**Crystals that contain indium: density, volume per atom and formation energy**

The table holds calculated density, volume per atom and formation energy for 6 crystals that contain indium. The method was PET-OMat-S, and the program was UPET. The mean atomic mass is not a calculated result. It follows from the formula.

```
crystal             mean atomic mass (u)  density (g/cm³)  volume per atom (Å³)  formation energy (eV/atom)
GaIn2As3 (P6_3mc)                  87.35            5.227                  27.8                       -0.24
YSc4InN6 (P4mm)                    38.97            5.224                  12.4                       -1.53
Ga8In2Sb5As5 (Cm)                  88.54            5.242                  28.0                       -0.20
Sc2Al2InN5 (C2/c)                  32.87            5.113                  10.7                       -1.12
ScInSe3 (P6_3/mmc)                 79.34            4.811                  27.4                       -0.95
In5As4P (I-4)                      90.48            5.183                  29.0                       -0.23
```

Of all the crystals, In5As4P has the largest volume per atom. It is 29.0 Å³. At the other end stands Sc2Al2InN5, with 10.7 Å³. Rank the crystals by mean atomic mass, then by volume per atom. The two rankings agree exactly. On average, the volume per atom is 16.8 Å³ for the crystals that contain scandium, of which there are 3. It is 28.3 Å³ for the rest.